Results for single layers: electron affinity, band gap and maximum atomic spin moment

For 11 single layers, the table gives the electron affinity, band gap and maximum atomic spin moment, all calculated in Quantum ESPRESSO 7.5 at the HSE06 level. The structures used here come from an earlier relaxation with PBEsol.

```
crystal	electron affinity (eV)	band gap (eV)	max. spin moment of an atom (μB)
CrCoS2Br2	5.2	1.401	2.80
TiCrCl6	4.6	2.022	2.80
CrI3	4.5	2.025	3.16
CrFeBr6	5.2	2.498	4.03
CrIBr2	4.5	2.574	2.97
NiBr2	4.4	2.708	1.52
CrBr3	4.3	3.079	2.92
ScFeCl6	5.6	3.115	4.08
CrBr2Cl	4.4	3.233	2.80
MnCdBr2Cl2	3.5	4.093	4.49
MnCdCl4	3.4	4.425	4.48
```

The largest band gap in the table belongs to MnCdCl4, at 4.425 eV, and the smallest band gap belongs to CrCoS2Br2, at 1.401 eV. There is a general tendency here: the electron affinity is mostly smaller where the band gap is larger. Compare ScFeCl6 with CrI3. Although the band gap of ScFeCl6 is larger (3.115 eV against 2.025 eV), its electron affinity is larger, at 5.6 eV against 4.5 eV. For the 7 crystals that contain chromium, the mean band gap comes to 2.405 eV. The remaining crystals average 3.585 eV.